This table gives density, volume per atom and formation energy for 12 crystals of space group P-1. They were computed in VASP 6.6.1 at the r2SCAN+D3(BJ) level.

| crystal | density (g/cm³) | volume per atom (Å³) | formation energy (eV/atom) |
|---|---|---|---|
| H3Se2C4NO | 2.8 | 12.9 | -0.10 |
| Hf3Se2S4 | 6.5 | 23.3 | -1.78 |
| Ga2Ge4O11 | 4.2 | 14.2 | -1.85 |
| MnS2 | 4.1 | 16.0 | -0.56 |
| Bi6Te3Se4S2 | 7.4 | 30.3 | -0.35 |
| CuSnH12N2O6 | 3.2 | 7.5 | -0.93 |
| HfSnCl8 | 3.6 | 26.8 | -1.65 |
| Te2H3C4NO | 3.5 | 14.3 | 0.00 |
| In2Ge4O11 | 4.4 | 15.6 | -1.68 |
| Al2Ge4O11 | 3.8 | 13.4 | -2.24 |
| As2PH5O10 | 3.4 | 9.4 | -1.35 |
| NiH12C12N2Cl4 | 1.9 | 11.0 | -0.25 |

At 7.4 g/cm³, the density of Bi6Te3Se4S2 is the highest in the table. The lowest is that of NiH12C12N2Cl4, at 1.9 g/cm³. Across the table, the density tends to be higher in crystals whose volume per atom is larger. Compare HfSnCl8 and Ga2Ge4O11: the volume per atom is 26.8 Å³ for HfSnCl8 and 14.2 Å³ for Ga2Ge4O11, while the density is 3.6 g/cm³ and 4.2 g/cm³. So the crystal with the larger volume per atom here has the lower density. The density follows from two quantities: mean atomic mass and volume per atom. Their ratio, in u per Å³, is converted to g/cm³ by the factor 1.6605. Splitting the table gives a mean density of 6.0 g/cm³ for the 3 crystals that contain sulfur and 3.4 g/cm³ for all others.